This table holds calculated band gap and effective hole mass for 10 crystals that contain titanium. The method was LDA+U, and the program was SIESTA 5.4.2. Relaxation of the structures was done earlier, with PBEsol.

```
crystal,structure,band gap (eV),hole mass (mₑ)
Mg4TiSnO8,P2/m,3.1,1.20
Mg2TiSnO6,R3,3.2,1.79
Sr2ZrTiO6,Amm2,2.9,1.73
ZrTiPb2O6,P4/mbm,1.8,0.59
TiSnPb2O6,Pmm2,1.9,0.58
ZrTiO4,I4_1md,2.6,2.06
Li4Ti2SiGeO10,P-4m2,3.8,1.50
ZrTiPb2O6,P4mm,2.2,0.52
ZrTiPb2O6,P4/mcc,2.1,0.48
BaTi2PbO6,I4mm,2.2,0.86
```

A larger band gap tends to go with a larger effective hole mass, though not without exceptions. An exception is Li4Ti2SiGeO10. Its band gap, 3.8 eV, is larger than that of ZrTiO4, 2.6 eV, but its effective hole mass, 1.50 mₑ, is smaller than the 2.06 mₑ of ZrTiO4. Effective hole mass ranges from 0.48 mₑ for ZrTiPb2O6 (P4/mcc) to 2.06 mₑ for ZrTiO4. Calculations of this kind do not establish that all of these crystals can be made. Some exist only on paper.